This entry gives the calculated volume per atom and density for 7 crystals with the rock-salt structure, obtained with LDA+SOC in the unnamed code. The formula of each crystal fixes its mean atomic mass, so this column is not a calculated result.

| crystal | volume per atom (Å³) | density (g/cm³) | mean atomic mass (u) |
|---|---|---|---|
| SnSb | 27.57 | 7.242 | 120 |
| CdS | 19.03 | 6.303 | 72 |
| LaS | 23.97 | 5.922 | 85 |
| InTe | 28.46 | 7.072 | 121 |
| AgCl | 19.19 | 6.202 | 72 |
| LaBi | 34.17 | 8.453 | 174 |
| NaI | 30.70 | 4.054 | 75 |

In most pairs of crystals, the one with the larger volume per atom also has the higher mean atomic mass. One exception involves NaI and SnSb. The volume per atom of NaI (30.70 Å³) exceeds that of SnSb (27.57 Å³), while its mean atomic mass (75 u) is lower than that of SnSb (120 u). The table places LaBi at the top in volume per atom with 34.17 Å³ and CdS at the bottom with 19.03 Å³.